## Sheets that contain selenium compared by minimum direct gap and layer spacing

Below are minimum direct gap and layer spacing for 13 sheets that contain selenium. All numbers come from PBE+D3 calculations run in CP2K.

```
crystal,form,minimum direct gap (eV),layer spacing (Å)
BiSbTe2Se,"parallel, Te over Se",0.5,10.072
Sb4Te3Se2S,2 layers,0.4,9.887
Sb2Se3,2 layers,0.4,9.541
InBiSe3,2 layers,0.6,9.468
In2TeSe,2 layers,0.7,8.660
GaInTeSe,2 layers,0.2,8.474
InSe,2 layers,1.0,8.402
GaInSe2,2 layers,1.0,8.321
In2SeS,3 layers,0.9,8.281
GaSe,4 layers,1.0,7.999
SnSe2,3 layers,0.9,6.162
SnSeS,4 layers,1.0,6.100
Sn2Se3S,3 layers,0.8,6.043
```

GaInTeSe and InSe have nearly the same layer spacing (8.474 Å and 8.402 Å) but clearly different minimum direct gaps: 0.2 eV and 1.0 eV. Crystals with a larger layer spacing mostly have a smaller minimum direct gap, though not in every case. Compare InSe with Sn2Se3S. The layer spacing of InSe is 8.402 Å, that of Sn2Se3S 6.043 Å, and yet the minimum direct gap of InSe (1.0 eV) is larger than that of Sn2Se3S (0.8 eV). Likewise for BiSbTe2Se against GaInTeSe: the layer spacing of BiSbTe2Se is larger, 10.072 Å against 8.474 Å, yet its minimum direct gap is larger, 0.5 eV against 0.2 eV.